## Calculated band gap and effective electron mass of crystals that contain nitrogen

Using Quantum ESPRESSO, the band gap and effective electron mass of 8 crystals that contain nitrogen were calculated with r2SCAN. The results are tabulated below. All structures had previously been relaxed using PBE.

```
crystal	band gap (eV)	electron mass (mₑ)
B5P3N2 (Imm2)	0.766	0.3
SrMgZnN2 (P2/c)	1.410	0.2
CaMgZnN2 (P2/c)	1.638	0.2
B2PN (P3m1)	0.693	0.4
TaNb3N4 (Pmm2)	0.592	0.5
ScAl2BN4 (P3m1)	2.745	0.8
ZnSiN2 (P3m1)	0.830	0.2
H4NF (P6_3mc)	6.531	0.6
```

In these data, the band gap gives no clear indication of the effective electron mass.

Whether all of these crystals can be made is not shown by calculations of this kind, and some exist only on paper.